# The band gaps of crystals of space group Amm2 from calculation

For 13 crystals of space group Amm2, the band gaps were computed at the WC level with Quantum ESPRESSO 7.5. The values are given in the table. The crystal structures had been relaxed with PBE before these calculations. The column for mean atomic mass followed from the composition alone and did not depend on the calculations.

| crystal | band gap (eV) | mean atomic mass (u) |
|---|---|---|
| TaNb4W8Mo | 0.00 | 151.37 |
| WSiGe | 0.00 | 94.85 |
| Nb2Co3Mo3 | 0.00 | 81.31 |
| In4AsP3 | 0.00 | 78.39 |
| Ti2Co3Mo3 | 0.00 | 70.05 |
| Hf3SnO8 | 2.74 | 65.18 |
| Zr3TiN2 | 0.00 | 58.26 |
| CsLaZr2O6 | 3.06 | 55.03 |
| BaSrZr2O6 | 3.17 | 50.34 |
| RbLaZr2O6 | 3.15 | 50.28 |
| KLaZr2O6 | 3.22 | 45.64 |
| MgZn3O4 | 1.19 | 35.56 |
| NaScZr2O6 | 3.12 | 34.64 |

The band gap decreased monotonically down the group in the series KLaZr2O6 3.22 eV, RbLaZr2O6 3.15 eV, CsLaZr2O6 3.06 eV. In general, a larger band gap went together with a lower mean atomic mass, although not in every case. The comparison of BaSrZr2O6 with MgZn3O4 ran counter to this: a band gap of 3.17 eV against 1.19 eV came with a mean atomic mass of 50.34 u against 35.56 u, so the mean atomic mass of BaSrZr2O6 was higher. The 7 crystals that contain oxygen had a mean band gap of 2.81 eV, compared with 0.00 eV for the others. It should be kept in mind that such calculations did not determine whether each of these crystals can be made, as some are purely hypothetical.